VASP 6.6.1 was used with r2SCAN for all entries. The table holds mean nearest-neighbour distance and maximum zone-centre phonon frequency without LO shift. It covers 6 crystals that contain oxygen.

\begin{tabular}{lrrr}
\hline
crystal & structure & mean nearest-neighbour distance (Å) & max. phonon at Γ, no LO shift (cm⁻¹) \\
\hline
WO3 & P4/nmm & 1.83 & 1056 \\
Ti2N2O & I4/mmm & 1.89 & 782 \\
LuTaO4 & R-3m & 2.10 & 720 \\
TeO2 & rutile & 2.15 & 534 \\
Sr2HfO4 & I4/mmm & 2.16 & 623 \\
Lu2SeO2 & P-3m1 & 2.35 & 491 \\
\hline
\end{tabular}

Lu2SeO2 has the largest mean nearest-neighbour distance in the table, at 2.35 Å. WO3 has the smallest, at 1.83 Å. The maximum zone-centre phonon frequency without LO shift and the mean nearest-neighbour distance tend to move in opposite directions. A higher maximum zone-centre phonon frequency without LO shift usually comes with a smaller mean nearest-neighbour distance. Sr2HfO4 and TeO2 break this trend. Sr2HfO4 has the higher maximum zone-centre phonon frequency without LO shift of the two, 623 cm⁻¹ against 534 cm⁻¹. Yet its mean nearest-neighbour distance is larger: 2.16 Å against 2.15 Å.